### Calculated volume per atom and isotopically pure lattice thermal conductivity at 300 K of crystals that contain indium

The table lists the volume per atom and isotopically pure lattice thermal conductivity at 300 K of 16 crystals that contain indium, calculated with PBEsol in VASP 6.6.1. Calculations of this kind leave open whether all these crystals can be made. Some are known only on paper.

| crystal | structure | volume per atom (Å³) | lattice thermal conductivity at 300 K, single isotopes (W/(m K)) |
|---|---|---|---|
| AlIn2N3 | Imm2 | 13.612 | 64.8 |
| ScIn3N4 | P3m1 | 15.148 | 54.1 |
| In3AsP2 | I-4m2 | 26.313 | 32.2 |
| AlGa2In2P5 | R3m | 22.226 | 28.7 |
| Al2In2AsP3 | P3m1 | 23.472 | 28.0 |
| Al2GaInP4 | I-42m | 21.461 | 27.4 |
| Al2GaInP4 | R3m | 21.546 | 27.2 |
| Al3InAs4 | Amm2 | 24.140 | 22.5 |
| InP | P4_2/mnm | 26.794 | 22.4 |
| InGaZnO4 | R3m | 11.711 | 21.7 |
| Al2InSbP2 | Imm2 | 24.487 | 19.2 |
| Al2GaInSb4 | P3m1 | 30.435 | 11.9 |
| In3Sb2P | Imm2 | 31.272 | 10.0 |
| YInN2 | I4_1/amd | 13.509 | 9.0 |
| Ba2VInO6 | Fm-3m | 13.189 | 4.4 |
| InCd2AgSe4 | I-42m | 27.775 | 2.8 |

AlIn2N3 has the highest isotopically pure lattice thermal conductivity at 300 K in the table, 64.8 W/(m K), and InCd2AgSe4 the lowest, 2.8 W/(m K). Sorting by isotopically pure lattice thermal conductivity at 300 K gives no clear order in volume per atom. Averaged over the 3 crystals that contain nitrogen, the isotopically pure lattice thermal conductivity at 300 K is 42.6 W/(m K), against 19.9 W/(m K) for the remainder.